### Films with (11-20) faces and their work function, mean nearest-neighbour distance, surface energy and band gap

We look at the work function, mean nearest-neighbour distance, surface energy and band gap of 13 films with (11-20) faces. The numbers are calculated, not measured. The method is PBE, and the program is Quantum ESPRESSO 7.5.

| crystal | crystal structure | film | work function (eV) | mean nearest-neighbour distance (Å) | surface energy (J/m²) | band gap (eV) |
|---|---|---|---|---|---|---|
| WO3(11-20) | P6/mmm | 5.0 Å | 5.840 | 1.8222 | 1.839 | 0.00 |
| TiWN(11-20) | P3m1 | 7.5 Å | 3.619 | 2.0372 | 2.680 | 0.00 |
| MoN(11-20) | P6_3/mmc | 5.7 Å | 4.191 | 2.0810 | 2.211 | 0.00 |
| ZrTiN2(11-20) | P-6m2 | 9.2 Å | 3.590 | 2.0968 | 2.394 | 0.00 |
| NiAs(11-20) | NiAs type | 3.6 Å | 4.611 | 2.3358 | 0.541 | 0.00 |
| NiCu(11-20) | R-3m | 3.8 Å | 4.470 | 2.4083 | 1.951 | 0.00 |
| FeNi(11-20) | R-3m | 5.0 Å | 4.273 | 2.4307 | 2.218 | 0.00 |
| IrRu(11-20) | WC type | 5.5 Å | 4.729 | 2.5713 | 3.250 | 0.00 |
| CuPt(11-20) | WC type | 8.2 Å | 4.950 | 2.5881 | 1.835 | 0.00 |
| Ru(11-20) | hcp | 8.2 Å | 4.411 | 2.6067 | 3.422 | 0.00 |
| WMo2(11-20) | P-3m1 | 9.0 Å | 4.683 | 2.6727 | 2.967 | 0.00 |
| AuPd(11-20) | R-3m | 7.2 Å | 4.910 | 2.7782 | 1.284 | 0.00 |
| SnPbBi2(11-20) | P3m1 | 7.6 Å | 3.929 | 3.1077 | 0.280 | 0.00 |

The mean nearest-neighbour distance does not follow the work function in any clear way. Neither rises nor falls with the other. SnPbBi2(11-20) has the largest mean nearest-neighbour distance here, 3.1077 Å. WO3(11-20) has the smallest, 1.8222 Å.